# Computed values for point defects in crystals that contain iron: distance to the site's neighbours, maximum atomic spin moment and density of states near the Fermi level

The table lists the distance to the site's neighbours, maximum atomic spin moment and density of states near the Fermi level of 14 point defects in crystals that contain iron, calculated with r2SCAN in VASP 6.6.1.

```
crystal    crystal structure                      defect  mean distance to neighbours (Å)  max. spin moment of an atom (μB)  DOS within 0.4 eV of the Fermi level (states/eV per atom)
ThFe2            cubic Laves                      25% Hf                            3.053                               2.4                                                       1.05
Fe2CoPt                P-6m2                      25% Al                            2.674                               3.0                                                       0.80
GaFe               CsCl type  Li-doped, cell of 32 atoms                            2.667                               2.6                                                       0.78
Fe2Pd3Pt3               P4mm                      25% Cu                            2.741                               3.5                                                       0.76
GaFe3                  Fm-3m                      25% Sn                            2.604                               2.7                                                       0.75
Fe                       bcc                    3.12% Zn                            2.511                               2.7                                                       0.73
FeW3                   Fm-3m  Ni-doped, cell of 32 atoms                            2.634                               2.5                                                       0.65
Fe11Si5                Pm-3m                      20% Sb                            2.610                               2.8                                                       0.63
Fe2N                   P-31m   O-doped, cell of 27 atoms                            2.075                               3.2                                                       0.53
AlFe3             Cu3Au type                    4.17% Pd                            2.623                               2.6                                                       0.47
BaAl9Fe2              P6/mmm  Mn-doped, cell of 24 atoms                            2.507                               2.4                                                       0.40
Fe3O4                  Fd-3m  Cu-doped, cell of 28 atoms                            1.973                               3.9                                                       0.34
FeCO3                   R-3c                     12.5% B                            1.378                               3.8                                                       0.31
InFeO3                   R3c                    12.5% Cd                            2.274                               4.1                                                       0.15
```

As a tendency, a higher density of states near the Fermi level goes with a larger distance to the site's neighbours. A few crystals may depart from it. Compare Fe with 3.12% Zn with AlFe3 with 4.17% Pd: the density of states near the Fermi level is higher for Fe with 3.12% Zn (0.73 states/eV per atom) than for AlFe3 with 4.17% Pd (0.47 states/eV per atom), while the distance to the site's neighbours of Fe with 3.12% Zn (2.511 Å) is smaller than that of AlFe3 with 4.17% Pd (2.623 Å). This is an exception to the tendency. The tendency is broken once more by GaFe3 with 25% Sn and Ni-doped FeW3. For GaFe3 with 25% Sn we find a density of states near the Fermi level of 0.75 states/eV per atom, and for Ni-doped FeW3 one of 0.65 states/eV per atom, so GaFe3 with 25% Sn has the higher density of states near the Fermi level. Its distance to the site's neighbours, however, is 2.604 Å and therefore smaller than the 2.634 Å found for Ni-doped FeW3. A mean density of states near the Fermi level of 0.27 states/eV per atom is found for the 3 crystals that contain oxygen, against 0.69 states/eV per atom for the remaining ones.